**Table of mean nearest-neighbour distance and density of states near the Fermi level for crystals that contain lithium**

The data set covers 9 crystals that contain lithium. For each of them the table gives the mean nearest-neighbour distance and density of states near the Fermi level, calculated with PBEsol in Quantum ESPRESSO.

| crystal | structure | mean nearest-neighbour distance (Å) | DOS within 0.2 eV of the Fermi level (states/eV per atom) |
|---|---|---|---|
| Li2I3 | R-3c | 2.825 | 1.0 |
| LiPtRhBi | F-43m | 2.767 | 0.9 |
| BaLi2 | P6/mmm | 3.298 | 0.7 |
| LiNb | CsCl type | 2.678 | 0.6 |
| Li6ZnCd | R-3m | 2.747 | 0.4 |
| LiPd | WC type | 2.602 | 0.3 |
| LiAlCu2 | Heusler | 2.510 | 0.3 |
| LiWO2 | R-3m | 2.068 | 0.2 |
| LiC6 | P6/mmm | 1.560 | 0.2 |

Of all the crystals here, BaLi2 has the largest mean nearest-neighbour distance (3.298 Å) and LiC6 the smallest mean nearest-neighbour distance (1.560 Å). Crystals with a higher density of states near the Fermi level mostly have a larger mean nearest-neighbour distance as well. Against this tendency, the mean nearest-neighbour distance of Li2I3 (2.825 Å) is smaller than that of BaLi2 (3.298 Å), although Li2I3 has a higher density of states near the Fermi level (1.0 states/eV per atom against 0.7 states/eV per atom).